For 6 tungsten-doped crystals, I calculated the maximum gap near the Fermi level and maximum atomic spin moment with PBEsol as implemented in CP2K 2026.2. The results are collected in the following table. I took the geometries from a prior relaxation with r2SCAN.

```
crystal   crystal structure                     defect  max. gap near the Fermi level (eV)  max. spin moment of an atom (μB)
RbReO4               I4_1/a  W-doped, cell of 48 atoms                                 4.1                              0.26
LuYTa2O8                 C2  W-doped, cell of 24 atoms                                 3.1                              0.87
ZrSiO4             I4_1/amd  W-doped, cell of 48 atoms                                 2.9                              2.12
LaTaO4               P2_1/c  W-doped, cell of 24 atoms                                 2.8                              0.71
LiNbCl6                 R-3  W-doped, cell of 32 atoms                                 1.8                              0.78
PbSb2O6               P-31m  W-doped, cell of 54 atoms                                 1.7                              0.62
```

Of the crystals in the table, W-doped RbReO4 has the largest maximum gap near the Fermi level (4.1 eV) and W-doped PbSb2O6 the smallest (1.7 eV). The maximum gaps near the Fermi level show no clear dependence on the maximum atomic spin moments in this table.